We calculated volume per atom and density for 8 crystals that contain selenium. The method was PBE+SOC and the program was VASP. The results are collected in the table below. The mean atomic mass follows from the formula alone. No calculation of the crystal is needed for it.

| crystal | structure | volume per atom (Å³) | mean atomic mass (u) | density (g/cm³) |
|---|---|---|---|---|
| Li2Se | antifluorite | 18.0 | 30.95 | 2.8 |
| MgSe | rock salt | 20.9 | 51.64 | 4.1 |
| CdSe | rock salt | 23.7 | 95.69 | 6.7 |
| CaSe | rock salt | 26.5 | 59.52 | 3.7 |
| CdSe | zinc blende | 29.9 | 95.69 | 5.3 |
| PbSe | rock salt | 30.0 | 143.09 | 7.9 |
| HgSe | I-4m2 | 30.6 | 139.78 | 7.6 |
| PbSe | Fmm2 | 58.5 | 143.09 | 4.1 |

- For most crystals here, the mean atomic mass and the density change in the same direction. A higher mean atomic mass usually comes with a higher density.
- PbSe (Fmm2) and CdSe (rock salt) go against this tendency. PbSe (Fmm2) has the higher mean atomic mass of the two (143.09 u and 95.69 u), but its density of 4.1 g/cm³ is lower than that of CdSe (rock salt), which is 6.7 g/cm³.
- Although PbSe (Fmm2) has the heavier atoms, it is the less dense crystal. This follows from the volume per atom, which is 58.5 Å³ for PbSe (Fmm2) but only 23.7 Å³ for CdSe (rock salt). Dividing mass by volume, the extra room gives PbSe (Fmm2) the lower density.
- The highest density in this set belongs to PbSe (rock salt), and the lowest density belongs to Li2Se. Their values are 7.9 g/cm³ and 2.8 g/cm³.